**Values of minimum direct gap, mean nearest-neighbour distance and surface energy for films that contain gallium**

Each row holds one of 10 films that contain gallium. The columns give minimum direct gap, mean nearest-neighbour distance and surface energy. The values come from calculations with r2SCAN+rVV10 in the unnamed plane-wave code.

```
crystal          crystal structure    film  minimum direct gap (eV)  mean nearest-neighbour distance (Å)  surface energy (J/m²)
Y2ScGaN4(11-20)                R3m   4.9 Å                      0.6                                2.100                  2.606
Na2GaCoO4(010)                C2/m   7.3 Å                      0.7                                1.986                  1.940
TaGaO4(010)                   P2/c  16.7 Å                      3.8                                1.902                  1.724
InGaZnO4(11-20)                R3m   6.7 Å                      2.2                                1.929                  1.403
Al4GaP5(100)                  Imm2   7.8 Å                      1.8                                2.328                  1.134
Ga3As2P(100)                 I-4m2  10.0 Å                      1.6                                2.386                  0.921
GaAg2BS4(100)                  I-4  13.7 Å                      1.7                                2.120                  0.889
GaP(110)               zinc blende   3.9 Å                      2.4                                2.277                  0.833
SrAlGaSe4(101)              P4/nbm   9.6 Å                      2.4                                2.448                  0.726
GaInAs2(11-20)                P3m1  10.4 Å                      1.3                                2.498                  0.612
```

A higher surface energy mostly goes with a smaller mean nearest-neighbour distance. This is a tendency, not a strict rule. Compare Y2ScGaN4(11-20) with TaGaO4(010). The surface energy of Y2ScGaN4(11-20) is higher: 2.606 J/m² against 1.724 J/m². The mean nearest-neighbour distance of Y2ScGaN4(11-20) is larger: 2.100 Å against 1.902 Å. The mean nearest-neighbour distance is largest for GaInAs2(11-20) (2.498 Å). It is smallest for TaGaO4(010) (1.902 Å).